The following table summarizes the mean nearest-neighbour distance and density of 11 crystals that contain arsenic, as calculated with SevenNet at the SevenNet-0 level. The mean atomic mass in the table is not a result of the calculations but follows directly from the chemical formula.

```
crystal	structure	mean atomic mass (u)	mean nearest-neighbour distance (Å)	density (g/cm³)
ZrCoAs	P4_2/mmc	75	2.5777	7.201
LaErAsP	R3m	103	2.8967	6.662
YCuAs2	P4/nmm	76	2.6879	6.610
V6As5P	P-62m	59	2.4410	6.557
Sn4As3P	Pm-3m	91	2.8853	6.313
GaIn4As5	Imm2	90	2.6065	5.279
In5As2P3	I-4m2	82	2.5978	4.935
Ga2AsP	F-43m	61	2.4083	4.587
Al4GaB3As8	Cm	51	2.2489	4.259
Al3InSbAs3	Ima2	68	2.5343	4.250
CuAsC2O6	R-3	26	1.4822	4.112
```

Of all entries, ZrCoAs shows the highest density (7.201 g/cm³) and CuAsC2O6 the lowest (4.112 g/cm³). A tendency for the mean nearest-neighbour distance to be larger in crystals whose density is higher can be seen in the table. Contrary to this tendency, ZrCoAs has a higher density than Sn4As3P (7.201 g/cm³ against 6.313 g/cm³), while its mean nearest-neighbour distance is smaller (2.5777 Å against 2.8853 Å). The mean density amounts to 4.708 g/cm³ for the 3 crystals that contain gallium and to 5.830 g/cm³ for the others.